Computed elastic constant C12, electron mean free path at 300 K and c-axis phonon-limited resistivity at 300 K for a set of crystals of two elements

Using the unnamed code, we computed the elastic constant C12, electron mean free path at 300 K and c-axis phonon-limited resistivity at 300 K of 10 crystals of two elements at the PBEsol level. The results are listed in the table.

```
crystal	structure	C12 (GPa)	electron mean free path at 300 K (nm)	c-axis phonon-limited resistivity at 300 K (μΩ cm)
Pt5Mo	P-62m	219.40	2	78.5
BaMg4	I4/mmm	26.60	6	31.0
TaSi2	P6_422	82.16	8	22.5
Nb2Si	CdI2 type	110.58	7	21.0
RhRu2	CdI2 type	193.77	6	12.9
MoC	WC type	224.73	23	8.7
TaMo7	P4/mmm	216.77	14	7.2
TaMo2	CdI2 type	179.94	18	4.3
ZnPd	P4/mmm	107.92	32	2.6
CuAg3	I4/mmm	123.83	41	2.0
```

Within this set, the elastic constant C12 and the c-axis phonon-limited resistivity at 300 K show no clear relation to each other. A mean elastic constant C12 of 210.21 GPa is found for the 4 crystals that contain molybdenum, and one of 107.48 GPa for all others.